Electron affinity and ionisation energy for a set of films with (001) faces

Listed here are the electron affinity and ionisation energy of 8 films with (001) faces, as obtained from WC calculations run in SIESTA. All structures come from a preceding relaxation carried out with PBE.

```
crystal       crystal structure    film  electron affinity (eV)  ionisation energy (eV)
ZnSnO3(001)                C2/m  15.3 Å                     6.0                     7.6
TiO2(001)                P2_1/c  10.0 Å                     4.9                     7.6
CrO2(001)              P4_2/mnm   7.3 Å                     6.2                     6.3
Na4SnS4(001)            P-42_1c  10.5 Å                     3.6                     5.7
In2WO6(001)            P4_2/mnm  19.3 Å                     3.5                     4.6
Mg2ZnO3(001)               Immm   9.1 Å                     2.7                     4.2
SrCuO2(001)                Cmcm   4.0 Å                     3.7                     4.0
YN(001)               rock salt  12.3 Å                     2.8                     2.9
```

If one sorts the crystals by ionisation energy, the electron affinity mostly increases along with it: a higher ionisation energy tends to come with a larger electron affinity. One exception is In2WO6(001). Its ionisation energy is higher than that of SrCuO2(001) (4.6 eV against 4.0 eV), and still its electron affinity, at 3.5 eV, is smaller than that of SrCuO2(001), at 3.7 eV. No crystal in the table exceeds the electron affinity of CrO2(001), which is 6.2 eV, and none falls below that of Mg2ZnO3(001), which is 2.7 eV.